The table below lists the defect formation energy and maximum gap near the Fermi level of 11 sulfur vacancies in crystals that contain sulfur, calculated with PBEsol in Quantum ESPRESSO.

| crystal | crystal structure | defect | defect formation energy (eV) | max. gap near the Fermi level (eV) |
|---|---|---|---|---|
| MgZn3HgS5 | R3m | S vacancy (next to 4 Zn), cell of 29 atoms | 3.73 | 1.10 |
| Zn6CdHgS8 | P3m1 | S vacancy (site 4 of 8), cell of 47 atoms | 3.77 | 0.84 |
| S | P3_121 | S vacancy, cell of 23 atoms | 1.18 | 0.79 |
| SiSn3S8 | – | S vacancy (site 3 of 3), sheet, cell of 23 atoms | 1.67 | 0.47 |
| Pb3SeS2 | I4/mmm | S vacancy, cell of 29 atoms | 2.20 | 0.23 |
| MgZn3S4 | P3m1 | S vacancy (site 3 of 4), +1% biaxial strain in the (0001) plane, cell of 31 atoms | 3.91 | 1.88 |
| Cd4Te2SeS | Pmm2 | S vacancy, cell of 31 atoms | 2.56 | 1.07 |
| Zn3CdSe2S2 | Cmm2 | S vacancy, cell of 31 atoms | 3.10 | 1.72 |
| W4S3O5 | – | S vacancy (site 1 of 2), sheet, cell of 35 atoms | 2.64 | 0.86 |
| Zn5Se2S3 | R3m | S vacancy (site 3 of 3), cell of 29 atoms | 3.79 | 1.42 |
| Cd5Te2SeS2 | R3m | S vacancy (site 2 of 2), cell of 29 atoms | 2.76 | 0.45 |

With 1.88 eV, the maximum gap near the Fermi level of the S vacancy in MgZn3S4 is the largest in the table. That of the S vacancy in Pb3SeS2, 0.23 eV, is the smallest. For most pairs of crystals, the one with the higher defect formation energy also has the larger maximum gap near the Fermi level. The trend does not hold for the S vacancy in Zn6CdHgS8 and the S vacancy in Cd4Te2SeS. Although the defect formation energy of the S vacancy in Zn6CdHgS8 is higher, at 3.77 eV compared with 2.56 eV, its maximum gap near the Fermi level is smaller: 0.84 eV against 1.07 eV. Splitting the table by whether the crystals contain zinc gives a mean maximum gap near the Fermi level of 1.39 eV for those 5 and 0.65 eV for the rest.